Transverse speed of sound and formation energy for crystals of four elements

Included here are 12 crystals of four elements, each with its transverse speed of sound and formation energy. The calculations were carried out in the unnamed plane-wave code at the LDA level.

```
crystal     structure  transverse speed of sound (km/s)  formation energy (eV/atom)
CaTi2PbO6      P4/mmm                              4.14                     −3.0439
Ba2TiRuO6      P4/mmm                              4.07                     −2.8588
Cs2TaNbO6      P4/mmm                              4.06                     −2.7218
AlGaIn2O6       P-6m2                              3.70                     −2.3246
BaSrHf2O6       Fm-3m                              3.67                     −3.6814
CaSn2PbO6      P4/mmm                              3.48                     −2.0270
MnAlNiIr         Pmmm                              2.75                     −0.3578
HfCd2SnO6        C2/m                              2.65                     −2.2297
Mg2SiGeAs4        I-4                              2.62                     −0.2757
Ge2SnPbSe4     P4/mmm                              2.42                     −0.2960
Sc2CdSnO6       P-6m2                              2.40                     −2.5108
Zn5CdS5O         P3m1                              2.13                     −0.8957
```

In most cases, the entries with a higher formation energy are those with a lower transverse speed of sound. The trend does not hold for MnAlNiIr and Sc2CdSnO6. Although MnAlNiIr has the higher formation energy of the two (−0.3578 eV/atom versus −2.5108 eV/atom), its transverse speed of sound of 2.75 km/s is higher than that of Sc2CdSnO6 (2.40 km/s). A further case is Mg2SiGeAs4, whose formation energy (−0.2757 eV/atom) is higher than that of Zn5CdS5O (−0.8957 eV/atom) but whose transverse speed of sound (2.62 km/s) is higher than that of Zn5CdS5O (2.13 km/s). The 9 crystals that contain oxygen have a mean formation energy of −2.4771 eV/atom. For the remaining entries the mean is −0.3098 eV/atom. These calculations do not show whether all of these crystals can be made, and some of them exist only on paper.